## Crystals of space group Cm: minimum direct gaps

For 15 crystals of space group Cm, the minimum direct gaps listed here come from calculations with HSE06, carried out in VASP. The structures themselves were not optimized in this step but had already been relaxed with r2SCAN. The mean atomic mass shown alongside follows from the formula alone and is not a calculated result. The calculations leave aside whether these crystals can all be synthesised, and indeed some of them are known only on paper.

```
crystal         mean atomic mass (u)  minimum direct gap (eV)
Si3Sn5                          84.7                      0.2
Si2Ge9Sn                        69.0                      0.4
Al3GaIn2Sb3As3                  80.9                      0.5
Si5Ge7                          54.1                      1.0
HfCu2HgSeS3                     85.2                      1.7
ScGaIn4N6                       54.8                      1.9
ZnCu2SiSeS3                     49.5                      2.3
Sc3AlIn3N7                      43.2                      2.5
BaSrSb2O6                       56.4                      2.7
Ga3InO6                         42.0                      3.5
Ti2SnPb3O9                      65.3                      4.0
ZrTi2GeO8                       32.3                      4.5
Ta2O5                           63.1                      4.7
ScNb2AlO8                       32.1                      5.3
Sc3InO6                         34.6                      5.3
```

Averaged over the 7 crystals that contain oxygen, the minimum direct gap comes to 4.3 eV. The remaining crystals average 1.3 eV. The mean atomic mass and the minimum direct gap tend to pull in opposite directions: where the mean atomic mass is higher, the minimum direct gap is usually smaller. Ta2O5 and Sc3AlIn3N7 go against the tendency: Ta2O5 has the higher mean atomic mass of the two (63.1 u against 43.2 u), while its minimum direct gap is larger (4.7 eV against 2.5 eV).